Results for crystals that contain germanium: minimum direct gaps

The minimum direct gaps shown here for 10 crystals that contain germanium come from PBEsol calculations run in CP2K 2026.2. These calculations start from structures that were relaxed with LDA beforehand. The mean atomic mass is taken from the formula rather than from the calculations.

| crystal | mean atomic mass (u) | minimum direct gap (eV) |
|---|---|---|
| Ge5Te4S (Cm) | 90.6 | 0.3 |
| ZrHfGe2O6 (P4/mmm) | 51.1 | 1.5 |
| Ge5SnN8 (R-3m) | 42.4 | 1.6 |
| ZrTiGe2O6 (P4/mmm) | 38.0 | 1.5 |
| ZrGeO4 (Pmmn) | 38.0 | 1.4 |
| ZrSiGe2O6 (P4/mmm) | 36.1 | 1.2 |
| Sc2TiGeO6 (R3) | 30.6 | 1.7 |
| SiGeO4 (P2_1) | 27.5 | 4.2 |
| Si2GeN4 (Pm) | 26.4 | 4.1 |
| Li8GeO6 (P6_3cm) | 14.9 | 3.9 |

In most cases, the crystals with a larger minimum direct gap show a lower mean atomic mass. Ge5SnN8 and ZrSiGe2O6 go against the trend. With 1.6 eV against 1.2 eV, Ge5SnN8 has the larger minimum direct gap, yet its mean atomic mass of 42.4 u is higher than the 36.1 u of ZrSiGe2O6. Whether every one of these crystals can be made is not something these calculations show. A few exist only on paper.